**Table: band gaps of crystals of space group R-3m**

For 13 crystals of space group R-3m, the table lists band gaps. These are calculated values, obtained with HSE06 in VASP. Bear in mind that the structures were relaxed with a different method, r2SCAN, before these runs. Just to be clear, the mean atomic masses are not computed results but are simply derived from the formulae.

\begin{tabular}{lrr}
\hline
crystal & band gap (eV) & mean atomic mass (u) \\
\hline
Al2AsCNO & 0.00 & 28.5 \\
YSc2GaN4 & 1.47 & 38.1 \\
Mg3Cd2O5 & 3.27 & 37.8 \\
Li5Cl2F3 & 6.24 & 16.3 \\
BaCN2 & 4.04 & 44.3 \\
YSc2InN4 & 1.72 & 43.7 \\
Mg3Hg2O5 & 1.54 & 55.4 \\
ZrHfO4 & 5.11 & 55.6 \\
Mg3Zn2O5 & 4.71 & 28.4 \\
CuPdO2 & 0.00 & 50.5 \\
CoCuO2 & 2.39 & 38.6 \\
Cs2LiScCl6 & 5.43 & 53.0 \\
NaYbS2 & 3.29 & 65.0 \\
\hline
\end{tabular}

- I can't see any clear relation between mean atomic mass and band gap in this table.
- With a mean atomic mass of 28.5 u, Al2AsCNO is very close to Mg3Zn2O5 at 28.4 u. Their band gap is another matter, at 0.00 eV and 4.71 eV respectively.
- Going down the group in the series Mg3Zn2O5 4.71 eV, Mg3Cd2O5 3.27 eV, Mg3Hg2O5 1.54 eV, the band gap falls at every step.